### Density, estimated Vickers hardness and mean nearest-neighbour distance for crystals of four elements

We calculated density, estimated Vickers hardness and mean nearest-neighbour distance for 11 crystals of four elements. The method was PET-OMat-S. The program was UPET. The results are listed below.

| crystal | structure | density (g/cm³) | estimated Vickers hardness (GPa) | mean nearest-neighbour distance (Å) |
|---|---|---|---|---|
| Al4GaB7N12 | P3m1 | 3.66 | 24.74 | 1.6266 |
| Al6Sb3As2P | Cm | 3.73 | 4.83 | 2.5004 |
| Al2GaIn3As6 | Pm | 4.79 | 4.57 | 2.5288 |
| AlGaInP3 | P3m1 | 3.72 | 6.00 | 2.4248 |
| Ga4In2As3N3 | Cm | 5.77 | 6.24 | 2.1594 |
| GaIn5As3P3 | P31m | 4.93 | 4.40 | 2.5463 |
| AlGa3Sb3P | R3m | 4.76 | 4.65 | 2.5394 |
| Al3Ga3SbAs5 | P3m1 | 4.40 | 5.72 | 2.5071 |
| Ga3In2As3P2 | Cm | 4.87 | 5.26 | 2.4665 |
| AlGa2PN2 | I-4m2 | 4.48 | 10.58 | 2.0376 |
| Al5Sb3AsP | Cm | 3.77 | 5.00 | 2.5160 |

Crystals with a higher estimated Vickers hardness mostly have a smaller mean nearest-neighbour distance. AlGa3Sb3P and Al2GaIn3As6 run against this tendency. The estimated Vickers hardness of AlGa3Sb3P is higher, at 4.65 GPa against 4.57 GPa. Yet its mean nearest-neighbour distance is larger, at 2.5394 Å against 2.5288 Å.